Listed below are the work function and density of states near the Fermi level of 7 films that contain ruthenium, as calculated with PW91 using SIESTA. The structures used here were obtained from a previous relaxation with PBE.

```
crystal,crystal structure,film,work function (eV),DOS within 0.2 eV of the Fermi level (states/eV per atom)
CoRu(001),P2/m,6.4 Å,4.78,1.58
RuMoN2(11-20),P6_3/mmc,5.8 Å,4.28,0.63
NiRuSi4(101),P4/mmm,12.8 Å,4.93,0.36
NiRu(10-10),R-3m,5.3 Å,4.54,1.99
Ta2NbRu3(110),P4/mmm,4.3 Å,4.09,1.15
RuSi(110),CsCl type,4.2 Å,4.65,0.75
La2CoRuO6(010),P2_1/c,8.6 Å,4.03,0.57
```

For the crystals in the table, the work function gives no clear indication of the density of states near the Fermi level. Of the crystals listed, NiRuSi4(101) has the largest work function (4.93 eV) and La2CoRuO6(010) the smallest work function (4.03 eV).